The effective electron mass and minimum direct gap of 9 crystals that contain oxygen were computed in VASP at the LDA+U level and are listed here. The crystal structures were relaxed beforehand with PBEsol. Unlike the other columns, the mean atomic mass follows directly from the formula.

| crystal | structure | mean atomic mass (u) | electron mass (mₑ) | minimum direct gap (eV) |
|---|---|---|---|---|
| Sr2HfTiO6 | I4/m | 49.76 | 0.753 | 3.01 |
| TiTeO4 | Cmmm | 39.91 | 0.449 | 1.18 |
| BaSn2PbO6 | P4/mmm | 67.79 | 0.230 | 1.89 |
| ZrTiPb2O6 | P4/mmm | 64.95 | 0.267 | 2.20 |
| ScInCu2O4 | C2/m | 43.86 | 0.471 | 1.58 |
| Mn4ZnCdO8 | F222 | 37.54 | 1.020 | 1.62 |
| HfZnO3 | R3c | 58.37 | 0.396 | 3.79 |
| Ca2ZrTiO6 | P4/mmm | 31.52 | 0.560 | 2.71 |
| Mg2Pd3O8 | P6_3mc | 38.14 | 1.366 | 0.74 |

Crystals with a higher mean atomic mass mostly have a smaller effective electron mass. Sr2HfTiO6 and TiTeO4 run against this tendency: Sr2HfTiO6 has the higher mean atomic mass (49.76 u against 39.91 u), yet its effective electron mass is larger, 0.753 mₑ against 0.449 mₑ. The comparison of Mg2Pd3O8 with Ca2ZrTiO6 gives one more exception. Although Mg2Pd3O8 has the higher mean atomic mass (38.14 u against 31.52 u), its effective electron mass is larger than that of Ca2ZrTiO6 (1.366 mₑ against 0.560 mₑ). Of all entries, Mg2Pd3O8 reaches the largest effective electron mass (1.366 mₑ) and BaSn2PbO6 the smallest (0.230 mₑ).